Formation energy and lattice parameter a for a set of crystals of space group P3_121

The formation energy and lattice parameter a in the following table were computed in MACE with MACE-MPA-0+D3(BJ), for 9 crystals of space group P3_121. The mean atomic mass column does not come from the calculations but from the chemical formula.

| crystal | formation energy (eV/atom) | a (Å) | mean atomic mass (u) |
|---|---|---|---|
| ZrO2 | -3.13 | 6.17 | 41 |
| SiO2 | -3.00 | 4.92 | 20 |
| AlPO4 | -2.84 | 4.95 | 20 |
| B2O3 | -2.56 | 4.38 | 14 |
| AlAsO4 | -2.16 | 5.06 | 28 |
| GeO2 | -1.83 | 5.02 | 35 |
| AlNO4 | -1.16 | 4.46 | 17 |
| CO2 | -0.95 | 4.05 | 15 |
| B2S3 | -0.36 | 5.38 | 24 |

The smallest lattice parameter a belongs to CO2, at 4.05 Å. The largest belongs to ZrO2, at 6.17 Å. On the whole, the lattice parameter a tends to be larger where the mean atomic mass is higher. This does not hold for GeO2 and B2S3. Although GeO2 has a higher mean atomic mass, 35 u against 24 u, its lattice parameter a of 5.02 Å is smaller than the 5.38 Å of B2S3.